# Crystals that contain nickel: density, mean nearest-neighbour distance and density of states near the Fermi level

The table listed the density, mean nearest-neighbour distance and density of states near the Fermi level of 13 crystals that contain nickel, calculated with PBEsol in VASP. The mean atomic mass was not a calculated result. It followed directly from the chemical formula.

| crystal | density (g/cm³) | mean nearest-neighbour distance (Å) | mean atomic mass (u) | DOS within 0.2 eV of the Fermi level (states/eV per atom) |
|---|---|---|---|---|
| In2NiSnO6 (P-6m2) | 6.8 | 2.0011 | 50.30 | 0.13 |
| CoNiIrSi6 (Imm2) | 6.5 | 2.3216 | 53.15 | 0.26 |
| Ni4Hg3Si3 (Pm) | 10.3 | 2.4034 | 92.08 | 0.29 |
| Zn3Ni3Ge2 (Pmm2) | 8.5 | 2.4869 | 64.68 | 0.39 |
| NiCu5 (P4/mmm) | 9.3 | 2.4921 | 62.74 | 0.46 |
| HfTaNi6 (P-6m2) | 12.2 | 2.4933 | 88.95 | 0.46 |
| AlNiCu (Imma) | 6.7 | 2.4604 | 49.74 | 0.50 |
| Ni3Si (P6_3/mmc) | 8.2 | 2.4272 | 51.04 | 0.58 |
| Ni2Cu3Ag (Pm) | 9.7 | 2.4859 | 69.32 | 0.62 |
| NiRu3Si4 (R3) | 7.9 | 2.3836 | 59.28 | 0.66 |
| CoNiSi (P3m1) | 7.7 | 2.3020 | 48.57 | 0.72 |
| Ni3Pt3As2 (P-4m2) | 14.1 | 2.5643 | 113.90 | 1.01 |
| CrNi5 (Cmmm) | 9.1 | 2.4340 | 57.58 | 1.48 |

The largest mean nearest-neighbour distance was calculated for Ni3Pt3As2, at 2.5643 Å, and the smallest mean nearest-neighbour distance for In2NiSnO6, at 2.0011 Å. The crystals with the larger mean nearest-neighbour distance generally also had the higher density. Compared with Ni4Hg3Si3, Zn3Ni3Ge2 had a larger mean nearest-neighbour distance, 2.4869 Å against 2.4034 Å, but a lower density, 8.5 g/cm³ against 10.3 g/cm³, contrary to the tendency. With a mean nearest-neighbour distance of 2.4869 Å, Zn3Ni3Ge2 was close to HfTaNi6 (2.4933 Å), but its density of 8.5 g/cm³ differed clearly from the 12.2 g/cm³ of HfTaNi6.